Poisson's ratio and minimum optical phonon frequency for a set of crystals that contain titanium

Calculations with PBEsol in Quantum ESPRESSO 7.5 gave the Poisson's ratio and minimum optical phonon frequency of 15 crystals that contain titanium, which are listed here.

| crystal | structure | Poisson's ratio | min. optical phonon at Γ (cm⁻¹) |
|---|---|---|---|
| TiSi2C3 | I-4m2 | 0.32 | 209 |
| HfTiC2 | P4/mmm | 0.21 | 227 |
| TiTaCN | P4/mmm | 0.23 | 215 |
| TiNbN2 | P-6m2 | 0.24 | 203 |
| TiNbMo2 | Cmmm | 0.35 | 93 |
| TiNiGe | half-Heusler | 0.26 | 247 |
| Ba2HfTiO6 | P4mm | 0.24 | 92 |
| MgTiIn2N4 | P-6m2 | 0.35 | 89 |
| ZrTi2NbN4 | P4mm | 0.26 | 149 |
| Ti3Sb | Pm-3n | 0.40 | 97 |
| Ba2TiPbO6 | Fm-3m | 0.26 | 43 |
| ZrTi2TaN4 | P4mm | 0.26 | 126 |
| TiAl2 | fluorite | 0.45 | 239 |
| TiIrAs | half-Heusler | 0.34 | 205 |
| Ti2CN4 | P-3m1 | 0.43 | 165 |

In these data, the minimum optical phonon frequency gives no clear indication of the Poisson's ratio. At 0.45, the Poisson's ratio of TiAl2 is the highest in the set. That of HfTiC2, 0.21, is the lowest. TiNbMo2 and Ba2HfTiO6 have nearly the same minimum optical phonon frequency (93 cm⁻¹ and 92 cm⁻¹), but their Poisson's ratio differs clearly: 0.35 against 0.24.